The effective electron mass, band gap and volume per atom given here for 6 crystals of space group R-3m are computed values. They come from r2SCAN calculations carried out with the unnamed code.

| crystal | electron mass (mₑ) | band gap (eV) | volume per atom (Å³) |
|---|---|---|---|
| RePbF6 | 1.742 | 2.3 | 13.8 |
| CuBiO2 | 0.410 | 0.7 | 17.2 |
| LiBiO2 | 0.406 | 1.5 | 13.4 |
| SiGe5N8 | 0.385 | 2.7 | 9.6 |
| CdPbSe2 | 0.191 | 0.6 | 26.0 |
| LiAsSe2 | 0.184 | 1.1 | 20.6 |

Of all crystals listed, SiGe5N8 has the largest band gap (2.7 eV). CdPbSe2 has the smallest band gap (0.6 eV). Crystals with a larger volume per atom tend to have a smaller band gap. The trend is not strict. The trend does not hold for RePbF6 and LiBiO2. RePbF6 has a larger volume per atom than LiBiO2 (13.8 Å³ and 13.4 Å³). Its band gap of 2.3 eV is still larger than the 1.5 eV of LiBiO2.